## Defect formation energy and density of states near the Fermi level computed for a set of lanthanum vacancies

The defect formation energy and density of states near the Fermi level of 11 lanthanum vacancies were computed at the PBE level with Quantum ESPRESSO. The table below collects the results.

```
crystal   crystal structure                                      defect  defect formation energy (eV)  DOS within 0.4 eV of the Fermi level (states/eV per atom)
LaPd5                P6/mmm                La vacancy, cell of 35 atoms                         2.261                                                      0.846
La2SiGe                Amm2  La vacancy (7-fold site), cell of 31 atoms                         2.815                                                      0.808
LaMn2Ge2             I4/mmm                La vacancy, cell of 24 atoms                         3.831                                                      0.753
LaAu2                  Imma                La vacancy, cell of 23 atoms                         3.050                                                      0.666
LaNi2P2              I4/mmm                La vacancy, cell of 24 atoms                         4.145                                                      0.577
LaIn3            Cu3Au type                La vacancy, cell of 31 atoms                         2.946                                                      0.572
LaIn5Ir              P4/mmm                La vacancy, cell of 27 atoms                         2.822                                                      0.429
LaAl3Au                I4mm                La vacancy, cell of 24 atoms                         4.076                                                      0.388
LaAs              rock salt                La vacancy, cell of 31 atoms                         6.447                                                      0.373
LaNiBN               P4/nmm                La vacancy, cell of 31 atoms                         3.661                                                      0.365
LaB4C2                 Amm2                La vacancy, cell of 27 atoms                         1.178                                                      0.063
```

Comparing defect formation energy with density of states near the Fermi level for these crystals gave no clear tendency in either direction. At 6.447 eV, the La vacancy in LaAs showed the highest defect formation energy of the table. The La vacancy in LaB4C2 showed the lowest defect formation energy, at 1.178 eV. A similar defect formation energy did not mean a similar density of states near the Fermi level: the La vacancy in La2SiGe and the La vacancy in LaIn5Ir had 2.815 eV and 2.822 eV, yet 0.808 states/eV per atom and 0.429 states/eV per atom.

Only neutral defects were considered, with energies for atoms exchanged with the pure elements.